## Maximum atomic spin moment and work function for films with (111) faces

The table lists the maximum atomic spin moment and work function of 9 films with (111) faces, calculated with AM05 in SIESTA. Before these calculations, the structures had been relaxed with PBEsol.

| crystal | crystal structure | film | max. spin moment of an atom (μB) | work function (eV) |
|---|---|---|---|---|
| Fe(111) | bcc | 7.2 Å | 2.93 | 3.600 |
| FeNi3(111) | – | 8 Å, Ni at the surface | 2.94 | 4.786 |
| Fe2Co3Ni3(111) | – | 8 Å, Co at the surface | 2.78 | 4.809 |
| Co(111) | – | 8 Å, Co at the surface | 1.69 | 4.910 |
| FeCo(111) | – | 8 Å, Fe at the surface | 2.40 | 4.945 |
| CoPd(111) | – | 8 Å, Pd at the surface | 1.72 | 5.100 |
| Fe2Ni3Pd3(111) | – | 8 Å, Pd at the surface | 3.03 | 5.115 |
| CoAu(111) | – | 8 Å, Au at the surface | 1.64 | 5.279 |
| Fe2Ni3Pt3(111) | – | 8 Å, Pt at the surface | 2.95 | 5.346 |

Of all entries, Fe2Ni3Pd3(111) has the largest maximum atomic spin moment and CoAu(111) the smallest: 3.03 μB and 1.64 μB. In this table, work function and maximum atomic spin moment show no clear relation. CoAu(111) and Fe2Ni3Pt3(111): work function 5.279 eV and 5.346 eV, maximum atomic spin moment 1.64 μB and 2.95 μB. Almost equal in the one, clearly apart in the other.